The table lists 12 crystals that contain sulfur. For each, it gives the mean nearest-neighbour distance, onset of strong absorption and median optical transition energy. All values were calculated with r2SCAN in VASP.

| crystal | structure | mean nearest-neighbour distance (Å) | onset of absorption above 10 per μm (eV) | median optical transition energy (eV) |
|---|---|---|---|---|
| Ga4In3AgS8 | P4/m | 2.437 | 1.20 | 3.94 |
| In4Cu4SeS7 | Imm2 | 2.361 | 1.85 | 4.50 |
| ScCuS2 | P-4m2 | 2.358 | 2.23 | 4.24 |
| CaWS4 | I4_1/a | 2.326 | 2.01 | 4.09 |
| In4Cu4Se7S | Imm2 | 2.431 | 1.56 | 3.33 |
| AlGaTeS2 | Pmm2 | 2.344 | 3.04 | 5.95 |
| AgGaS2 | I4/mcm | 2.398 | 2.83 | 5.70 |
| YCuS2 | P-4m2 | 2.426 | 2.51 | 5.17 |
| CuSiBiS | R3m | 2.323 | 1.62 | 3.29 |
| ScAg2BiS4 | P2/m | 2.691 | 2.06 | 3.70 |
| Ba3P2S8 | P-3m1 | 2.290 | 3.79 | 6.99 |
| CdS | rock salt | 2.732 | 2.98 | 5.01 |

Ba3P2S8 has the highest median optical transition energy in the table, at 6.99 eV. CuSiBiS has the lowest, at 3.29 eV. There is a trend here. Where the onset of strong absorption is higher, the median optical transition energy is mostly higher as well. An exception is CuSiBiS compared with Ga4In3AgS8. Its onset of strong absorption is higher: 1.62 eV versus 1.20 eV. Its median optical transition energy is lower: 3.29 eV versus 3.94 eV. ScAg2BiS4 and In4Cu4SeS7 break the tendency too. ScAg2BiS4 has the higher onset of strong absorption, with 2.06 eV against 1.85 eV. Yet its median optical transition energy is lower. It is 3.70 eV, against 4.50 eV for In4Cu4SeS7. Split the table into two groups. The 3 crystals that contain indium have a mean median optical transition energy of 3.92 eV. The rest average 4.90 eV.